The table below lists the ionisation energy and minimum direct gap of 6 sheets that contain bromine, calculated with r2SCAN+rVV10 in the unnamed code.

```
crystal	form	ionisation energy (eV)	minimum direct gap (eV)
HfBrN	single layer	6.4	2.53
AlBr3	2 layers	7.3	4.49
GeSnI2Br2	3 layers	6.0	2.04
LiBiBr2Cl2	5 layers	7.0	3.29
PbBr2	2 layers	7.1	3.17
MoTe4Br	single layer	5.3	1.33
```

The minimum direct gap is largest for AlBr3, where it reaches 4.49 eV, and smallest for MoTe4Br, where it comes to 1.33 eV. The table suggests that the ionisation energy generally follows the minimum direct gap: crystals whose minimum direct gap is larger mostly have an ionisation energy that is higher too. The tendency does not hold for LiBiBr2Cl2 and PbBr2. With a larger minimum direct gap (3.29 eV against 3.17 eV), LiBiBr2Cl2 still has a lower ionisation energy (7.0 eV against 7.1 eV).